### Crystals of space group P4/mmm: formation energy, minimum optical phonon frequency and maximum zone-centre phonon frequency without LO shift

This table contains 11 crystals of space group P4/mmm. Their formation energy, minimum optical phonon frequency and maximum zone-centre phonon frequency without LO shift were not taken from experiment but calculated with SevenNet-l3i5 in SevenNet.

```
crystal    formation energy (eV/atom)  min. optical phonon at Γ (cm⁻¹)  max. phonon at Γ, no LO shift (cm⁻¹)
Lu2YAlO6                        −2.38                             −255                                 593.3
Ca2SnPbO6                       −1.75                             −178                                 713.5
La2MgTiO6                       −3.16                             −115                                 699.1
Al4CuPt                         −0.41                              −67                                 342.8
CsKSn2Cl6                       −1.45                              −40                                 215.1
TaCo2Rh                         −0.34                               63                                 227.3
NbCo2Ru                         −0.15                               67                                 229.4
Ba2ScSbO6                       −2.59                               88                                 641.1
NiPd2Sn                         −0.39                               96                                 206.9
ZrHfCN                          −1.42                              155                                 512.6
TaAl                            −0.28                              235                                 266.0
```

At the upper end of the range of formation energy lies NbCo2Ru with −0.15 eV/atom. At the lower end lies La2MgTiO6 with −3.16 eV/atom. Crystals with a higher maximum zone-centre phonon frequency without LO shift tend to have a lower formation energy. An exception to this tendency is NbCo2Ru: its maximum zone-centre phonon frequency without LO shift is higher than that of NiPd2Sn (229.4 cm⁻¹ against 206.9 cm⁻¹), yet its formation energy is higher (−0.15 eV/atom against −0.39 eV/atom). A mean formation energy of −2.47 eV/atom is obtained for the 4 crystals that contain oxygen, compared with −0.63 eV/atom for the others. Imaginary frequencies are reported as negative numbers in this table. Where such a value appears, the structure is not stable in this form.